Results for crystals of three elements: mean nearest-neighbour distance, density and formation energy

The table below lists the mean nearest-neighbour distance, density and formation energy of 16 crystals of three elements, as they were calculated with PBEsol in VASP 6.6.1.

| crystal | mean nearest-neighbour distance (Å) | density (g/cm³) | formation energy (eV/atom) |
|---|---|---|---|
| Pd4Se3O (I-42m) | 2.23 | 7.7 | -0.262 |
| Mg2Zn3O5 (Imm2) | 1.97 | 4.5 | -1.966 |
| Mg2NbO3 (P-3m1) | 2.09 | 5.4 | -2.473 |
| InAgSe2 (P3m1) | 2.58 | 5.7 | -0.295 |
| CoSiGe (half-Heusler) | 2.36 | 6.6 | -0.353 |
| Ti3Sn2Sb2 (C2/m) | 2.78 | 6.8 | -0.259 |
| Co2RhRu (P3m1) | 2.47 | 11.1 | 0.094 |
| MgCuSe2 (P-6m2) | 2.51 | 4.7 | -0.551 |
| MnNiSe2 (P-3m1) | 2.49 | 7.1 | -0.330 |
| SiGe2Sn (Fmm2) | 2.46 | 4.6 | 0.151 |
| Al3InP4 (I-42m) | 2.39 | 3.1 | -0.480 |
| AlGaH6 (Imma) | 1.73 | 1.8 | 0.101 |
| GeSnTe4 (I-4) | 2.64 | 5.7 | 0.000 |
| Sc3BBi (Pm-3m) | 2.51 | 5.9 | -0.605 |
| LiNi3H4 (Pm-3m) | 1.83 | 6.4 | -0.241 |
| Cs4Sb3Br3 (Cm) | 3.24 | 4.2 | -0.996 |

Across these crystals, the density did not follow the formation energy in any recognisable way.